UPET calculations at the PET-OMat-S level gave the Poisson's ratio, bulk modulus, elastic constant C13 and Debye temperature of the 14 crystals of space group R-3m listed here.

```
crystal	Poisson's ratio	bulk modulus (GPa)	C13 (GPa)	elastic Debye temperature (K)
GaIn4Sb4As	0.3655	48	43.64	163
PrY	0.2751	34	17.80	183
LiBiS2	0.2767	43	23.65	245
NiIr3Si8	0.4028	168	156.62	287
Al2Cu5Rh	0.3997	148	83.49	293
TiTaSi2	0.3725	127	118.07	294
Nb2Mo3	0.3432	221	181.86	375
Li2GaNi3	0.2844	96	56.91	417
Mn2Fe3Co3	0.2748	161	88.63	474
Zr5Al2C3	0.2121	130	59.33	531
HfVO4	0.3065	250	203.33	572
ZnSiN2	0.3419	221	97.87	597
Y2Sc2InN5	0.2352	169	79.25	609
Zr5C2N3	0.2401	229	141.34	649
```

Zr5C2N3 has the highest Debye temperature in the table (649 K), and GaIn4Sb4As has the lowest (163 K). As a rule, a higher bulk modulus goes with a higher Debye temperature in this table. NiIr3Si8 runs against this: its bulk modulus is higher than that of Li2GaNi3 (168 GPa against 96 GPa), but its Debye temperature is lower (287 K against 417 K).